# Calculated defect formation energy and maximum shift of a host atom for oxygen interstitials

This table gives calculated defect formation energy and maximum shift of a host atom for 19 oxygen interstitials. All values come from PBEsol calculations that we run in the unnamed plane-wave code.

```
crystal,crystal structure,defect,defect formation energy (eV),max. shift of a host atom (Å)
Hf2GeSnO8,Immm,"O interstitial, cell of 37 atoms",1.379,0.61
Al3CuRu2,P4/mmm,"O interstitial, cell of 25 atoms",-2.014,0.20
W3Si5Ge,Fmm2,"O interstitial, cell of 28 atoms",1.563,0.26
ZrO2,P4_2/mnm,"O interstitial, cell of 25 atoms",1.093,0.51
Si3N4,I-43d,"O interstitial, cell of 57 atoms",1.740,0.53
InN,rock salt,"O interstitial, cell of 33 atoms",0.306,0.67
Ti,hcp,"O interstitial, cell of 37 atoms",-5.914,0.04
NaV3O8,P2_1/m,"O interstitial, cell of 49 atoms",0.713,0.71
PdPt,P4/mmm,"O interstitial, cell of 33 atoms",1.372,0.28
VIr3,Cu3Au type,"O interstitial, cell of 33 atoms",1.702,0.19
HfTiSi4,F222,"O interstitial, cell of 37 atoms",-1.416,0.62
NaCoO2,R-3m,"O interstitial, cell of 29 atoms",1.764,0.53
Ag,fcc,"O interstitial, cell of 28 atoms",0.619,0.17
SiGeSn,P3m1,"O interstitial, cell of 25 atoms",-2.072,0.53
Ni3PtSi4,Amm2,"O interstitial, cell of 33 atoms",-0.584,0.56
LaBi2ClO4,P4/mmm,"O interstitial, cell of 33 atoms",1.513,0.20
Ga2Ag9Sn,P-3m1,"O interstitial, cell of 37 atoms",-0.772,0.55
Sr3TaAl3Si2O14,P321,"O interstitial, cell of 47 atoms",1.159,0.53
Mo6SbS8,R-3,"O interstitial, cell of 31 atoms",-0.562,0.51
```

The largest maximum shift of a host atom we find is that of the O interstitial in NaV3O8, 0.71 Å, and the smallest maximum shift of a host atom is that of the O interstitial in Ti, 0.04 Å. For this set of crystals, knowing the maximum shift of a host atom tells us little about the defect formation energy.

The defects are neutral, and their energies are for atoms exchanged with the pure elements.